Crystals that contain indium and their calculated densities of states near the Fermi level

For 9 crystals that contain indium, the table gives the densities of states near the Fermi level. These are calculated values, obtained with PBEsol in CP2K. Before these calculations, the structures were relaxed with a different method, r2SCAN. The mean atomic mass column is read off the formula of each crystal and was not calculated.

```
crystal              DOS within 0.2 eV of the Fermi level (states/eV per atom)  mean atomic mass (u)
InAuSb2 (P3m1)                                                            0.54                 138.8
Zr2InSi (P6_3/mmc)                                                        0.61                  81.3
In2TeO2 (I4/mmm)                                                          0.21                  77.8
Zr2InC (P6_3/mmc)                                                         0.29                  77.3
ScAl2InAs4 (P4/mmm)                                                       0.32                  64.2
K2In2TeSO2 (Pmm2)                                                         0.19                  62.4
Li5In4 (P-3m1)                                                            0.16                  54.9
In2CuGeO6 (P-6m2)                                                         0.10                  46.2
SrCrInO4 (I4mm)                                                           0.20                  45.5
```

As a rule of thumb, a higher density of states near the Fermi level goes with a higher mean atomic mass in this table, with some exceptions. ScAl2InAs4 and In2TeO2 go against the tendency. Although the density of states near the Fermi level of ScAl2InAs4 is higher (0.32 states/eV per atom versus 0.21 states/eV per atom), its mean atomic mass is lower than that of In2TeO2 (64.2 u versus 77.8 u). The density of states near the Fermi level ranges from 0.10 states/eV per atom for In2CuGeO6 up to 0.61 states/eV per atom for Zr2InSi. The mean density of states near the Fermi level is 0.17 states/eV per atom for the 4 crystals that contain oxygen and 0.38 states/eV per atom for all the others.